A table of distance to the site's neighbours and change in volume per atom for point defects in crystals that contain zirconium

This table shows the distance to the site's neighbours and change in volume per atom of 12 point defects in crystals that contain zirconium. None of the values is measured: all were calculated in MACE with MACE-MPA-0.

| crystal | crystal structure | defect | mean distance to neighbours (Å) | change in volume (%) |
|---|---|---|---|---|
| Zr | Cmcm | 3.12% Ca, −1.5% biaxial strain in the (10-10) plane | 3.27 | 0.574 |
| ZrHfN2 | Pm | O-doped, cell of 24 atoms | 2.36 | 0.441 |
| Zr5HfN6 | Pmmm | C-doped, cell of 24 atoms | 2.28 | 0.435 |
| ZrHf4N5 | R-3m | C-doped, cell of 30 atoms | 2.25 | 0.325 |
| Zr4HfN5 | I4/m | C-doped, cell of 40 atoms | 2.28 | 0.226 |
| ZrReSi | P-62m | Sc-doped, cell of 27 atoms | 2.87 | -0.174 |
| ZrTiSi4 | Amm2 | 11.1% Sc | 2.78 | -0.216 |
| Zr3C2 | R-3c | 16.7% Hf | 2.29 | -0.701 |
| ZrNbC2 | R-3m | W-doped, cell of 28 atoms | 2.23 | -0.858 |
| SrZrO3 | Pnma | Ta-doped, cell of 40 atoms | 2.03 | -0.874 |
| Zr2Hf5N7 | Immm | 20% Ta | 2.27 | -0.906 |
| ZrSiC2 | P3m1 | 11.1% V | 1.90 | -2.791 |

Among the crystals in the table, Zr with 3.12% Ca has the largest distance to the site's neighbours (3.27 Å), and ZrSiC2 with 11.1% V has the smallest distance to the site's neighbours (1.90 Å). If we compare the change in volume per atom with the distance to the site's neighbours, we see a general tendency for a larger change in volume per atom to come with a larger distance to the site's neighbours. We should not read too much into this tendency. For C-doped ZrHf4N5 the change in volume per atom is 0.325 % and for Zr3C2 with 16.7% Hf it is -0.701 %, so C-doped ZrHf4N5 has the larger change in volume per atom. Its distance to the site's neighbours, however, is smaller, at 2.25 Å against 2.29 Å.